## Formation energy and band gap of crystals that contain scandium

Below, the table shows the formation energy and band gap of 9 crystals that contain scandium, as we calculate them with r2SCAN in GPAW. We obtain the mean atomic mass from the formula, not from the calculations.

| crystal | structure | mean atomic mass (u) | formation energy (eV/atom) | band gap (eV) |
|---|---|---|---|---|
| ScTaO4 | P2/c | 48.3 | -3.482 | 4.62 |
| Sc2TaNbO8 | Immm | 41.0 | -3.378 | 2.70 |
| ScNbSiGeO8 | I-4m2 | 30.5 | -2.801 | 3.50 |
| ScSn2BiO6 | Amm2 | 58.7 | -1.685 | 0.00 |
| Sc4AsN3 | Cm | 37.1 | -1.632 | 1.45 |
| KScPb2O6 | Amm2 | 59.4 | -1.618 | 0.00 |
| Y2Sc4AlIn3N10 | C2 | 43.5 | -1.312 | 1.65 |
| Sc3CoC4 | Immm | 30.2 | -0.606 | 0.00 |
| ScHfV2W2 | Imm2 | 115.5 | 0.035 | 0.00 |

As a rule, the table shows a lower formation energy for crystals whose band gap is larger. The trend breaks for Y2Sc4AlIn3N10 and ScSn2BiO6. Although the band gap of Y2Sc4AlIn3N10 is larger (1.65 eV, compared with 0.00 eV for ScSn2BiO6), the formation energy of Y2Sc4AlIn3N10 is higher (-1.312 eV/atom, compared with -1.685 eV/atom).